The following table collects the ionisation energy, electron affinity and mean nearest-neighbour distance for 9 films with (110) faces. Every entry comes from a calculation with PBE in CP2K 2026.2.

| crystal | crystal structure | film | ionisation energy (eV) | electron affinity (eV) | mean nearest-neighbour distance (Å) |
|---|---|---|---|---|---|
| SnO2(110) | I-42d | 8.3 Å | 8.1 | 6.7 | 1.97 |
| TiO2(110) | I4_1/amd | 5.4 Å | 7.3 | 4.5 | 1.82 |
| Cs2PbCl6(110) | Fm-3m | 11.5 Å | 7.2 | 6.0 | 2.83 |
| ZnSe(110) | zinc blende | 8.1 Å | 5.8 | 3.9 | 2.43 |
| AgCl(110) | rock salt | 11.9 Å | 5.8 | 4.7 | 2.72 |
| AgInTe2(110) | I-42d | 4.6 Å | 5.4 | 3.9 | 2.76 |
| CsTlBrCl(110) | P4mm | 6.9 Å | 5.2 | 1.6 | 3.12 |
| InSb(110) | zinc blende | 11.7 Å | 4.5 | 4.0 | 2.87 |
| HfC(110) | zinc blende | 14.3 Å | 3.1 | 2.9 | 2.14 |

If we sort by ionisation energy, SnO2(110) comes out on top with 8.1 eV and HfC(110) ends up last with 3.1 eV. Now compare ionisation energy with electron affinity. On the whole, the crystals with a higher ionisation energy are also the ones whose electron affinity is larger. Compare ZnSe(110) and InSb(110). ZnSe(110) has the higher ionisation energy, 5.8 eV against 4.5 eV. But its electron affinity, 3.9 eV, is smaller than the 4.0 eV of InSb(110).